Survey of volume per atom and density across crystals that contain molybdenum

Listed below are the volume per atom and density of 14 crystals that contain molybdenum, as obtained from calculations at the r2SCAN level with VASP 6.6.1. The mean atomic mass is determined by the formula of each crystal and is therefore independent of the calculations.

\begin{tabular}{lrrr}
\hline
crystal & volume per atom (Å³) & density (g/cm³) & mean atomic mass (u) \\
\hline
Nb3WMo2C3 (P3m1) & 13.26 & 9.608 & 76.72 \\
MoTeO6 (P4/mbm) & 12.83 & 5.169 & 39.94 \\
Co5Mo3 (R32) & 12.19 & 9.918 & 72.81 \\
MoN (NiAs type) & 10.09 & 9.049 & 54.98 \\
W2MoTeO12 (P1) & 13.28 & 6.119 & 48.95 \\
TiNb2MoS8 (Pm) & 19.10 & 4.246 & 48.84 \\
HfTaMoC3 (P-3m1) & 11.25 & 12.088 & 81.90 \\
Ti3Mo2N5 (I4/mmm) & 9.77 & 6.890 & 40.55 \\
NbMo3N4 (P-3m1) & 10.20 & 8.887 & 54.60 \\
RhIrMo6 (Pm-3) & 15.32 & 11.798 & 108.85 \\
Sr2NiMoO6 (I4/m) & 12.15 & 5.819 & 42.59 \\
HfNbRu2Mo4 (P4/mmm) & 15.87 & 11.214 & 107.17 \\
MoO2 (P4\_2/mnm) & 10.94 & 6.473 & 42.65 \\
MoSnS4 (Cmmm) & 21.16 & 4.486 & 57.15 \\
\hline
\end{tabular}

The data suggest a general tendency: where the mean atomic mass is higher, the density is usually higher too. MoSnS4 and Ti3Mo2N5 go against this tendency. MoSnS4 has the higher mean atomic mass of the two (57.15 u against 40.55 u). Yet its density is lower: 4.486 g/cm³ against 6.890 g/cm³.

The atoms of MoSnS4 take up more room than those of Ti3Mo2N5, at 21.16 Å³ against 9.77 Å³ per atom. This is why MoSnS4 has the lower density although its atoms are heavier. HfTaMoC3 shows the highest density in the set, 12.088 g/cm³, while the lowest density, 4.246 g/cm³, is found for TiNb2MoS8. Crystals that contain oxygen, 4 in number, show a mean density of 5.895 g/cm³, while the others show 8.818 g/cm³.